Debye temperature and density of crystals that contain aluminium

Each row is one of 7 crystals that contain aluminium. The columns give Debye temperature and density. Every value was calculated with PBE, using VASP 6.6.1.

```
crystal       structure  elastic Debye temperature (K)  density (g/cm³)
Sc5AlN6            P31m                            621            3.565
Al4GaP5           I-4m2                            511            2.646
Al2AsP            P-4m2                            448            2.996
AlGa2InO6            Cm                            419            5.422
AlRh               P3m1                            383            7.340
AlInPd     half-Heusler                            229            6.837
LuZnAlPd          F-43m                            209            8.857
```

The highest density belongs to LuZnAlPd, at 8.857 g/cm³. The lowest belongs to Al4GaP5, at 2.646 g/cm³. The density and the Debye temperature tend to move in opposite directions. Crystals with a higher density mostly have a lower Debye temperature. The trend fails for Sc5AlN6 and Al4GaP5. By density, Sc5AlN6 is ahead: 3.565 g/cm³ against 2.646 g/cm³. By Debye temperature, the result is higher for Sc5AlN6: 621 K against 511 K.